# Calculated Poisson's ratio, birefringence and volume per atom of crystals of space group P-3m1 that contain oxygen

The Poisson's ratio, birefringence and volume per atom reported here for 13 crystals of space group P-3m1 that contain oxygen are calculated values. They were obtained with VASP 6.6.1, using PBE.

| crystal | Poisson's ratio | birefringence, extraordinary less ordinary index | volume per atom (Å³) |
|---|---|---|---|
| ScAlCu2O4 | 0.335 | -0.2212 | 11.7 |
| ScAl2GaO6 | 0.282 | -0.0963 | 10.3 |
| AlGaAg2O4 | 0.338 | -0.0846 | 11.9 |
| ScAlAg2O4 | 0.349 | -0.0811 | 12.8 |
| ScAl2InO6 | 0.285 | -0.0672 | 10.9 |
| LuScAl2O6 | 0.281 | -0.0655 | 11.0 |
| YScAl2O6 | 0.286 | -0.0568 | 11.3 |
| LaScAl2O6 | 0.320 | -0.0430 | 12.1 |
| La2O3 | 0.355 | -0.0276 | 16.6 |
| LaYGa2O6 | 0.329 | -0.0125 | 13.6 |
| BaSr2TiSn2O9 | 0.248 | -0.0077 | 13.6 |
| Ba3Zr2TiO9 | 0.244 | -0.0028 | 14.4 |
| Sr2CaO3 | 0.231 | 0.0010 | 16.4 |

In general, a higher birefringence is accompanied by a larger volume per atom. One deviation from the trend is found when ScAl2InO6 is compared with ScAlCu2O4: with a higher birefringence (-0.0672 against -0.2212), ScAl2InO6 nevertheless has a volume per atom that is smaller (10.9 Å³ against 11.7 Å³).

The tendency is also not followed by LuScAl2O6 and AlGaAg2O4. A higher birefringence is computed for LuScAl2O6 (-0.0655) than for AlGaAg2O4 (-0.0846), whereas the volume per atom of LuScAl2O6, 11.0 Å³, is smaller than that of AlGaAg2O4, 11.9 Å³. The 8 crystals that contain aluminium have a mean birefringence of -0.0895, whereas the mean for the remaining crystals is -0.0099.